Calculated effective electron mass and mean nearest-neighbour distance of crystals of two elements

The table below lists 9 crystals of two elements with their effective electron mass and mean nearest-neighbour distance, all calculated with PBE in GPAW.

```
crystal     structure  electron mass (mₑ)  mean nearest-neighbour distance (Å)
SiO2               C2               0.581                                 1.64
HfC       zinc blende               0.463                                 2.19
SiO2         P4_2/mnm               0.425                                 1.78
InF3        ReO3 type               0.405                                 2.09
Li2Te    antifluorite               0.360                                 2.82
Li3N           P6/mmm               0.296                                 2.03
NaI         CsCl type               0.252                                 3.52
ZnS       zinc blende               0.169                                 2.36
Zn3P2        P4_2/nmc               0.144                                 2.37
```

The mean nearest-neighbour distance and the effective electron mass mostly move in opposite directions here. A crystal with a larger mean nearest-neighbour distance usually has a smaller effective electron mass. For HfC against Li3N it works the other way: the larger mean nearest-neighbour distance belongs to HfC (2.19 Å against 2.03 Å), but the effective electron mass of HfC is larger (0.463 mₑ against 0.296 mₑ). Of all the crystals listed, SiO2 (C2) has the largest effective electron mass at 0.581 mₑ, while Zn3P2 has the smallest at 0.144 mₑ.